Computed estimated Vickers hardness, elastic constant C13 and transverse speed of sound for crystals that contain gallium

The following table gives the estimated Vickers hardness, elastic constant C13 and transverse speed of sound for 11 crystals that contain gallium. Every entry is the result of a PET-OMat-S+D3(BJ) calculation performed with UPET.

```
crystal     structure  estimated Vickers hardness (GPa)  C13 (GPa)  transverse speed of sound (km/s)
GaN          wurtzite                             17.44       74.1                             4.374
GaInN2           P3m1                             11.57       78.7                             3.438
AlGa2In3N6       P3m1                             10.77       86.1                             3.406
Al6GaP7         I-4m2                              7.22       65.2                             4.267
AlGa7As6P2         R3                              6.89       35.1                             2.950
Al2GaAsP2       I-4m2                              6.80       60.3                             3.625
AlGa4As3P2        R3m                              6.40       36.1                             3.064
Ga3InP4         P-4m2                              6.36       57.3                             3.117
Ga5InAs6         P3m1                              5.17       29.9                             2.545
GaIn5P6          P3m1                              4.79       38.3                             2.610
GaInAs2          P3m1                              4.44       30.1                             2.338
```

The highest elastic constant C13 in the table belongs to AlGa2In3N6 and the lowest to Ga5InAs6. By and large, transverse speed of sound and elastic constant C13 move in the same direction in this table. Consider Al6GaP7 and AlGa2In3N6. The transverse speed of sound is 4.267 km/s for Al6GaP7 and 3.406 km/s for AlGa2In3N6, so Al6GaP7 has the higher transverse speed of sound. Its elastic constant C13, however, is lower: 65.2 GPa, as against 86.1 GPa. The mean elastic constant C13 is 79.6 GPa for the 3 crystals that contain nitrogen and 44.0 GPa for all the others.